## Results for crystals of three elements: minimum direct gaps

The following table holds calculated values of the minimum direct gaps for 7 crystals of three elements. The calculations were done with PBE+D3(BJ) in GPAW. Structural relaxation had been carried out beforehand with PBEsol. The column with the mean atomic mass is given by the formula alone and is not a calculated result.

| crystal | structure | mean atomic mass (u) | minimum direct gap (eV) |
|---|---|---|---|
| BaAg2S2 | P-3m1 | 83.44 | 0.9 |
| GaAsO4 | P3_121 | 34.77 | 3.4 |
| ZnCd7Te8 | P3m1 | 117.07 | 0.8 |
| Si3GeO8 | Fmm2 | 23.74 | 4.8 |
| MgGeAs2 | Pna2_1 | 61.69 | 0.8 |
| Ga8AsP7 | R3 | 53.10 | 0.2 |
| AlGa2N3 | Imm2 | 34.74 | 2.6 |

The minimum direct gap is largest for Si3GeO8 (4.8 eV) and smallest for Ga8AsP7 (0.2 eV). The minimum direct gap and the mean atomic mass broadly run in opposite directions: the crystals with a larger minimum direct gap mostly have a lower mean atomic mass. Against this tendency, BaAg2S2 has a larger minimum direct gap than Ga8AsP7 (0.9 eV against 0.2 eV) and still a higher mean atomic mass (83.44 u against 53.10 u).